### A table of crystals that contain cobalt: formation energy, shear modulus, volume per atom and transverse speed of sound

Using PET-OMat-S in UPET, we calculated the formation energy, shear modulus, volume per atom and transverse speed of sound of 19 crystals that contain cobalt, and the results are collected in the table below.

| crystal | structure | formation energy (eV/atom) | shear modulus (GPa) | volume per atom (Å³) | transverse speed of sound (km/s) |
|---|---|---|---|---|---|
| Ga4Co6GeSn3 | C2 | -0.12 | 47.2 | 14.9 | 2.37 |
| Co4SiGe7 | C2 | -0.18 | 59.5 | 14.4 | 2.83 |
| ZrCoSi2 | P4/mmm | -0.39 | 53.6 | 14.3 | 2.99 |
| CoCu4Ag3 | Pmm2 | 0.20 | 30.6 | 14.0 | 1.80 |
| Al5CoPt3Ru | Amm2 | -0.85 | 59.9 | 13.8 | 2.38 |
| FeCoPd2 | P4/mmm | -0.03 | 77.5 | 13.5 | 2.78 |
| VCo2SiGe | Cmcm | -0.17 | 32.9 | 13.1 | 2.19 |
| TiCoNiMo | F-43m | -0.05 | 64.4 | 13.0 | 2.77 |
| Al2Co4Si3Ge | Cm | -0.46 | 82.2 | 12.8 | 3.76 |
| Fe2CoRh | Heusler | 0.00 | 49.1 | 12.6 | 2.34 |
| Co2NiPt | P4/mmm | -0.07 | 100.6 | 12.2 | 2.82 |
| VCo3NiMo | C2 | -0.04 | 84.6 | 11.8 | 3.07 |
| CoCu2 | C2/m | 0.12 | 62.1 | 11.5 | 2.63 |
| AlCo2Cu | P4/mmm | -0.12 | 73.4 | 11.4 | 3.12 |
| CoCu | Imma | 0.16 | 68.3 | 11.3 | 2.76 |
| MnCoNi2 | C2/m | 0.01 | 73.6 | 11.3 | 2.95 |
| FeCo2Ni | C2/m | 0.00 | 73.3 | 11.1 | 2.90 |
| FeCoP | P-62m | -0.53 | 103.9 | 10.9 | 3.75 |
| CoPd3B4 | Pm | -0.05 | 56.5 | 10.0 | 2.54 |

As a loose trend, the shear modulus is higher in those crystals whose transverse speed of sound is higher. The comparison of ZrCoSi2 with CoCu goes against the trend. With 2.99 km/s to 2.76 km/s, ZrCoSi2 has the higher transverse speed of sound, but with 53.6 GPa to 68.3 GPa, its shear modulus is the lower of the two.

The same thing happens with AlCo2Cu and Co2NiPt, whose transverse speeds of sound are 3.12 km/s and 2.82 km/s respectively. Despite the higher transverse speed of sound, AlCo2Cu ends up with a shear modulus of 73.4 GPa, which is lower than the 100.6 GPa of Co2NiPt. No crystal in the table has a shear modulus above that of FeCoP, which comes to 103.9 GPa, and none falls below that of CoCu4Ag3, at 30.6 GPa. If the table is split in two, the 5 crystals that contain nickel average 79.3 GPa in shear modulus, while the remaining ones average 61.2 GPa.